Volume per atom and minimum direct gap for a set of crystals of space group Cm

The table below lists the volume per atom and minimum direct gap of 12 crystals of space group Cm, calculated with PBEsol in GPAW. The mean atomic mass is not a result of the calculations. It follows directly from the formula.

\begin{tabular}{lrrr}
\hline
crystal & volume per atom (Å³) & mean atomic mass (u) & minimum direct gap (eV) \\
\hline
Mg5PbSe3S3 & 25.838 & 55.2 & 2.48 \\
Ba3TiAl2O8 & 14.632 & 45.8 & 2.37 \\
BaSrP2O6 & 15.129 & 38.3 & 1.52 \\
Mg2CdGe3O6 & 13.961 & 39.6 & 1.48 \\
Al3In5AsP7 & 23.657 & 59.2 & 1.19 \\
Zn3HgS4 & 20.662 & 65.6 & 1.16 \\
TaNb2VO10 & 13.182 & 41.3 & 1.07 \\
Al2InSbP2 & 24.554 & 58.7 & 1.03 \\
Mg2Sn2SeS3 & 21.467 & 57.6 & 1.00 \\
InSbTe3 & 36.167 & 123.9 & 0.63 \\
Si11Ge & 20.314 & 31.8 & 0.54 \\
BiSbTe2Se & 30.635 & 133.0 & 0.15 \\
\hline
\end{tabular}

InSbTe3 has the largest volume per atom in the table, 36.167 Å³, and TaNb2VO10 the smallest, 13.182 Å³. As a rule, the mean atomic mass tends to be higher where the volume per atom is larger. Against the tendency, the mean atomic mass of Mg5PbSe3S3 is lower than that of Zn3HgS4 (55.2 u against 65.6 u), even though Mg5PbSe3S3 has the larger volume per atom (25.838 Å³ against 20.662 Å³). The mean volume per atom is 30.452 Å³ among the 3 crystals that contain antimony and 18.760 Å³ among all others.